We report calculated density and volume per atom for 14 crystals that contain gallium. Calculations used LDA in CP2K 2026.2. The mean atomic masses listed are formula-based values, not calculation results.

```
crystal     structure  density (g/cm³)  volume per atom (Å³)  mean atomic mass (u)
MgAl2Ga         I-4m2             3.58                17.178                 37.00
GaB2PN2          P3m1             4.38                 9.508                 25.06
Ga2In2AsP3       Amm2             4.88                22.833                 67.12
Ga2In2SbP3       Cmm2             5.01                24.174                 72.97
Ga4As3P          Pmm2             5.15                21.549                 66.83
Ga3AsPN          P3m1             5.19                17.554                 54.85
Y2GaInSe6       P-6m2             5.29                26.264                 83.62
AgGaS2            R3m             5.52                18.177                 60.43
GaInAs2            Cm             5.59                24.821                 83.60
Ga3Sb2As         Imm2             5.65                25.847                 87.94
YGa2N3           P3m1             5.69                13.143                 45.06
Ga5BSb5As        Pmm2             5.77                25.010                 86.93
GaAg2BSe3S         P1             5.88                19.963                 70.66
Sc2GaInN4        Pmm2             6.29                10.913                 41.31
```

In most cases the mean atomic mass is higher where the volume per atom is larger. Compared with YGa2N3, MgAl2Ga has a larger volume per atom (17.178 Å³ against 13.143 Å³), while its mean atomic mass is lower (37.00 u against 45.06 u).

Crystals that contain nitrogen (4 in total) show a mean volume per atom of 12.779 Å³, compared with 22.582 Å³ for the others. The largest volume per atom is found for Y2GaInSe6, the smallest volume per atom for GaB2PN2. It is not established by these calculations that all listed crystals can be synthesised, and some of them exist only as models.